Here we give the bulk modulus, static permittivity, shear modulus and mean nearest-neighbour distance for 17 crystals that contain phosphorus. These are calculated values, obtained with PBE in the unnamed code.

| crystal | structure | bulk modulus (GPa) | static relative permittivity | shear modulus (GPa) | mean nearest-neighbour distance (Å) |
|---|---|---|---|---|---|
| Li3PSe2S2 | Fmm2 | 18.01 | 10.38 | 7.5 | 2.27 |
| ZrAsPS6 | Pm | 16.92 | 11.07 | 9.2 | 2.15 |
| Y3ZnTlP4 | P-43m | 39.81 | 12.22 | 9.4 | 2.64 |
| K2NaAlAsP | Ima2 | 22.68 | 11.97 | 15.2 | 2.83 |
| K4Na2Al2AsP3 | Cm | 23.54 | 11.73 | 15.9 | 2.81 |
| ScAlP2 | P3m1 | 69.29 | 12.59 | 17.7 | 2.43 |
| AlInP2 | P3m1 | 69.75 | 11.84 | 37.0 | 2.43 |
| Al3As2P | Imm2 | 72.12 | 11.16 | 42.1 | 2.42 |
| Al3As2P | P3m1 | 72.03 | 11.14 | 42.1 | 2.43 |
| AlGa2P3 | Imm2 | 78.85 | 11.97 | 49.7 | 2.38 |
| AlGa4P5 | I-4m2 | 78.00 | 12.31 | 50.3 | 2.38 |
| Al2Ga3BP6 | Cm | 87.82 | 11.84 | 57.4 | 2.21 |
| Al3BP4 | P-43m | 95.19 | 11.07 | 58.9 | 2.18 |
| BPO4 | I-4 | 58.52 | 4.99 | 60.7 | 1.49 |
| AlGa3B2P6 | Cm | 95.55 | 11.82 | 66.6 | 2.14 |
| B3P2N | Cmc2_1 | 203.17 | 9.26 | 195.2 | 1.72 |
| B3PN2 | Cmc2_1 | 263.98 | 8.43 | 251.4 | 1.66 |

At the two ends of the static permittivity range stand ScAlP2, at the top with 12.59, and BPO4, at the bottom with 4.99. Crystals with a larger mean nearest-neighbour distance tend to have a higher static permittivity as well, though not without exceptions. K4Na2Al2AsP3 goes against the trend when set beside AlGa4P5. Its mean nearest-neighbour distance is larger, 2.81 Å against 2.38 Å, while its static permittivity is lower, 11.73 against 12.31.